Table of effective hole mass and band gap for crystals that contain germanium

The table lists the effective hole mass and band gap of 15 crystals that contain germanium, calculated with r2SCAN in GPAW 26.7.0. The geometries used here come from an earlier relaxation with PBEsol. The mean atomic mass is fixed by the formula of each crystal.

```
crystal,mean atomic mass (u),hole mass (mₑ),band gap (eV)
MgZnGe2O6 (R3),33.1,2.19,3.66
ZrGeO4 (I-4m2),38.0,5.32,3.61
TiGeO4 (I-4m2),30.7,1.94,2.93
ZrGe2SnO8 (C222),40.3,3.36,2.70
HfGeO4 (Cmmm),52.5,1.68,2.22
ZrGeO4 (Cmmm),38.0,1.72,1.95
GeSnO4 (I-4m2),42.6,2.96,1.90
GeSnO4 (I4_1md),42.6,1.41,1.73
ZnGeN2 (R-3m),41.5,0.62,1.21
Zn2Cu4SiGeS8 (C2),46.4,0.64,1.21
ZnCu2GeS4 (I-4),49.2,0.44,0.99
RbGeI2Br (Cm),98.4,0.11,0.86
CsGeI2Br (Cm),107.8,0.10,0.81
GeSnS2 (Pm),63.9,0.22,0.50
ZnGeSeC (I2_12_12_1),57.2,0.20,0.31
```

- As a tendency, the effective hole mass increases with the band gap.
- An exception appears when MgZnGe2O6 is compared with ZrGe2SnO8. With a band gap of 3.66 eV against 2.70 eV, MgZnGe2O6 has the larger band gap, while its effective hole mass (2.19 mₑ) is smaller than that of ZrGe2SnO8 (3.36 mₑ).
- Another exception concerns TiGeO4 and GeSnO4 (I-4m2). The band gap of TiGeO4 is larger (2.93 eV against 1.90 eV), but its effective hole mass is smaller (1.94 mₑ against 2.96 mₑ for GeSnO4 (I-4m2)).
- A similar band gap does not imply a similar effective hole mass: MgZnGe2O6 and ZrGeO4 (I-4m2) have band gaps of 3.66 eV and 3.61 eV but effective hole masses of 2.19 mₑ and 5.32 mₑ.